**Crystals that contain iridium: maximum atomic spin moments**

For 8 crystals that contain iridium, the maximum atomic spin moments were calculated with HSE06 in the unnamed code. The values are given below. Prior to these calculations, all structures had been relaxed with PBE. The mean atomic mass requires no calculation beyond the formula.

| crystal | structure | mean atomic mass (u) | max. spin moment of an atom (μB) |
|---|---|---|---|
| K2IrMoO6 | P4/mmm | 46.24 | 0.260 |
| Rb2IrF6 | P-3m1 | 53.02 | 0.563 |
| IrMo3O8 | R-3 | 50.67 | 1.105 |
| LaMn2Ir2As12 | C2/m | 90.13 | 1.486 |
| Al2CoIr | P2_1 | 76.28 | 1.959 |
| FeCuIr4Se8 | F-43m | 108.57 | 3.701 |
| KGdIr2S6 | P4/mmm | 77.31 | 7.019 |
| KGdIr2Se6 | P4/mmm | 105.46 | 7.045 |

The largest maximum atomic spin moment in the table is found for KGdIr2Se6 (7.045 μB), the smallest for K2IrMoO6 (0.260 μB). Crystals with a larger maximum atomic spin moment mostly have a higher mean atomic mass as well. IrMo3O8 and Rb2IrF6 run against this. IrMo3O8 has the larger maximum atomic spin moment (1.105 μB against 0.563 μB), but its mean atomic mass, 50.67 u, is lower than the 53.02 u of Rb2IrF6.